**Maximum zone-centre phonon frequency without LO shift, formation energy and effective hole mass in a set of crystals that contain copper**

The table lists 7 crystals that contain copper with their maximum zone-centre phonon frequency without LO shift, formation energy and effective hole mass. All values were calculated with LDA in SIESTA 5.4.2.

| crystal | structure | max. phonon at Γ, no LO shift (cm⁻¹) | formation energy (eV/atom) | hole mass (mₑ) |
|---|---|---|---|---|
| GaCu2BiO4 | P-3m1 | 713 | -1.168 | 1.790 |
| ScCuSe2 | I-42d | 298 | -0.914 | 1.288 |
| MgCu2SiS4 | I-42m | 513 | -0.835 | 0.591 |
| Al2CuAsSe2 | I-4m2 | 407 | -0.534 | 0.335 |
| CuAgCl2 | P3m1 | 291 | -0.507 | 0.867 |
| Al2CuAsTe2 | I-4m2 | 373 | -0.306 | 0.251 |
| CuTeCN | P6_3mc | 2157 | 0.492 | 0.349 |

The effective hole mass ranges from 0.251 mₑ for Al2CuAsTe2 to 1.790 mₑ for GaCu2BiO4. Here formation energy and effective hole mass mostly move in opposite directions. A higher formation energy usually comes with a smaller effective hole mass. CuAgCl2 is an exception. Its formation energy is higher than that of MgCu2SiS4 (-0.507 eV/atom against -0.835 eV/atom). Yet its effective hole mass is larger: 0.867 mₑ against 0.591 mₑ.